For each of 15 point defects in crystals that contain oxygen the table gives change in volume per atom, distance to the site's neighbours and maximum gap near the Fermi level from PBE calculations run in VASP 6.6.1.

| crystal | crystal structure | defect | change in volume (%) | mean distance to neighbours (Å) | max. gap near the Fermi level (eV) |
|---|---|---|---|---|---|
| Sc2AlGaO6 | R3 | Sn-doped, cell of 40 atoms | 2.314 | 2.2199 | 2.997 |
| ScZnInO4 | R3m | Sn-doped, cell of 28 atoms | 1.882 | 2.0609 | 1.328 |
| Sr2CaO3 | P-3m1 | 8.33% N, −2.4% biaxial strain in the (0001) plane | 0.727 | 2.5349 | 2.375 |
| NaYC2O6 | C2 | B-doped, cell of 30 atoms | 1.324 | 1.3724 | 4.459 |
| ZnO | wurtzite | 12.5% Mg | -0.273 | 1.9855 | 1.004 |
| CaBi2O4 | Imma | Si-doped, cell of 28 atoms | -4.840 | 1.6954 | 1.691 |
| Ba2ZrTiO6 | P4mm | Hf-doped, cell of 40 atoms | -0.353 | 2.1036 | 2.338 |
| MgZn2O3 | Cm | Br-doped, cell of 36 atoms | 4.884 | 2.5446 | 1.373 |
| SnSiO4 | Cmmm | 12.5% Ga | 1.751 | 2.0098 | 1.743 |
| Mg2Zn3O5 | C2/m | F-doped, cell of 30 atoms | 2.844 | 2.2935 | 1.368 |
| Na6PbO5 | I4mm | 5.56% Cd | 2.030 | 2.2283 | 0.651 |
| Al2Ga2GeO8 | C2/m | Pb-doped, cell of 26 atoms | 6.842 | 2.2912 | 1.325 |
| InGaZnO4 | R3m | 6.25% F | 2.258 | 2.2138 | 1.033 |
| ZrTi3O8 | C222 | Br-doped, cell of 36 atoms | 4.332 | 2.5534 | 2.376 |
| In2O3 | R-3c | 12.5% Ga | -3.187 | 2.0773 | 1.010 |

No crystal in the table exceeds Br-doped ZrTi3O8 in distance to the site's neighbours (2.5534 Å), and none falls below B-doped NaYC2O6 (1.3724 Å). On the whole, the change in volume per atom is larger for crystals whose distance to the site's neighbours is larger. The tendency fails for Sr2CaO3 with 8.33% N compared with InGaZnO4 with 6.25% F. Its distance to the site's neighbours is larger (2.5349 Å against 2.2138 Å), but its change in volume per atom is smaller (0.727 % against 2.258 %).